**Crystals that contain oxygen: density, elastic constant C11, longitudinal speed of sound and Poisson's ratio**

Values of density, elastic constant C11, longitudinal speed of sound and Poisson's ratio are given for 7 crystals that contain oxygen. All were calculated with AM05 in SIESTA.

| crystal | structure | density (g/cm³) | C11 (GPa) | longitudinal speed of sound (km/s) | Poisson's ratio |
|---|---|---|---|---|---|
| SiGeO4 | F-43m | 2.35 | 147.8 | 8.5 | 0.3631 |
| SnSiO4 | F-43m | 2.53 | 113.5 | 7.0 | 0.4251 |
| CsLiCrO4 | F-43m | 3.16 | 38.5 | 3.8 | 0.4011 |
| CsLiMoO4 | F-43m | 3.32 | 40.2 | 3.8 | 0.3870 |
| TiSiO4 | I-4m2 | 3.83 | 388.2 | 9.3 | 0.3094 |
| CsLiWO4 | F-43m | 4.28 | 41.7 | 3.4 | 0.3895 |
| LiNbO3 | R3c | 4.59 | 189.9 | 6.4 | 0.2500 |

The elastic constant C11 is highest for TiSiO4 (388.2 GPa) and lowest for CsLiCrO4 (38.5 GPa). Crystals with a higher elastic constant C11 tend to have a higher longitudinal speed of sound. The tendency does not hold in every case. Compare CsLiWO4 and CsLiCrO4: the former has the higher elastic constant C11 (41.7 GPa against 38.5 GPa), but its longitudinal speed of sound is lower (3.4 km/s against 3.8 km/s). The series CsLiCrO4 38.5 GPa, CsLiMoO4 40.2 GPa, CsLiWO4 41.7 GPa shows the elastic constant C11 rising at each step as the varied element moves down its group.